Below are 7 crystals of the NiAs type that contain nitrogen. Their lattice parameter a and bulk modulus come from MACE-MPA-0 calculations run in MACE. The mean atomic mass needs no calculation of the crystal. It is fixed by the chemical formula.

```
crystal  mean atomic mass (u)  a (Å)  bulk modulus (GPa)
InN                      64.4  3.264              168.87
ScN                      29.5  3.121              180.98
ZrN                      52.6  3.177              226.48
TiN                      30.9  2.919              264.30
AlN                      20.5  2.847              274.07
TaN                      97.5  2.951              339.56
WN                       98.9  2.818              513.73
```

On the whole, the bulk modulus falls as the lattice parameter a rises: where the lattice parameter a is larger, the bulk modulus tends to be lower. One case against the tendency: ZrN has a lattice parameter a of 3.177 Å and ScN one of 3.121 Å, but the bulk modulus of ZrN (226.48 GPa) is higher than that of ScN (180.98 GPa). No crystal here has a bulk modulus above that of WN, which is 513.73 GPa, and none has one below that of InN, which is 168.87 GPa.